# Crystals of space group P6_3/mmc compared by lattice parameter a, band gap and elastic constant C13

This table covers 6 crystals of space group P6_3/mmc. Their lattice parameter a, band gap and elastic constant C13 were calculated in VASP at the r2SCAN+D3(BJ) level.

| crystal | a (Å) | band gap (eV) | C13 (GPa) |
|---|---|---|---|
| CdSe | 4.59 | 0.68 | 36.19 |
| NbTe2 | 3.68 | 0.00 | 12.38 |
| MoSe2 | 3.30 | 0.96 | 11.80 |
| WSe2 | 3.30 | 1.11 | 11.09 |
| NbSe2 | 3.46 | 0.00 | 10.42 |
| InTe | 4.31 | 0.69 | 9.00 |

No clear link between lattice parameter a and elastic constant C13 appears in these data. The highest elastic constant C13 in the table belongs to CdSe (36.19 GPa), the lowest to InTe (9.00 GPa).